Crystals of two elements: density and volume per atom

I ran MACE-MPA-0 calculations in MACE for 11 crystals of two elements. The table gives their density and volume per atom. The mean atomic mass is not a result of the calculations. It follows from the formula.

<table>
<tr><th>crystal</th><th>structure</th><th>density (g/cm³)</th><th>volume per atom (Å³)</th><th>mean atomic mass (u)</th></tr>
<tr><td>CoRu</td><td>P3m1</td><td>10.55</td><td>12.59</td><td>80.0</td></tr>
<tr><td>VW</td><td>CsCl type</td><td>13.26</td><td>14.70</td><td>117.4</td></tr>
<tr><td>PtSi</td><td>Pnma</td><td>12.21</td><td>15.18</td><td>111.6</td></tr>
<tr><td>Ta5Si3</td><td>P6_3/mcm</td><td>12.86</td><td>15.96</td><td>123.6</td></tr>
<tr><td>NiAg3</td><td>Cu3Au type</td><td>9.75</td><td>16.28</td><td>95.6</td></tr>
<tr><td>TaAs</td><td>rock salt</td><td>11.86</td><td>17.92</td><td>127.9</td></tr>
<tr><td>Y2O3</td><td>P-42_1c</td><td>4.06</td><td>18.48</td><td>45.2</td></tr>
<tr><td>Pd3Se2</td><td>R32</td><td>8.15</td><td>19.44</td><td>95.4</td></tr>
<tr><td>Si7Ge9</td><td>P3m1</td><td>4.00</td><td>22.06</td><td>53.1</td></tr>
<tr><td>CrSb2</td><td>Pnn2</td><td>7.16</td><td>22.85</td><td>98.5</td></tr>
<tr><td>LaAs</td><td>rock salt</td><td>5.95</td><td>29.84</td><td>106.9</td></tr>
</table>

For volume per atom, LaAs is at the top with 29.84 Å³. CoRu is at the bottom with 12.59 Å³. Density and volume per atom mostly move in opposite directions. Where the density is higher, the volume per atom is usually smaller. Ta5Si3 is one case that doesn't fit. Its density of 12.86 g/cm³ is higher than the 10.55 g/cm³ of CoRu. Its volume per atom of 15.96 Å³ is larger than the 12.59 Å³ of CoRu. Ta5Si3 has the larger volume per atom. It still comes out denser than CoRu. That is because its atoms are heavier on average: 123.6 u for Ta5Si3, 80.0 u for CoRu. With density being mean atomic mass over volume per atom, the mass difference carries it.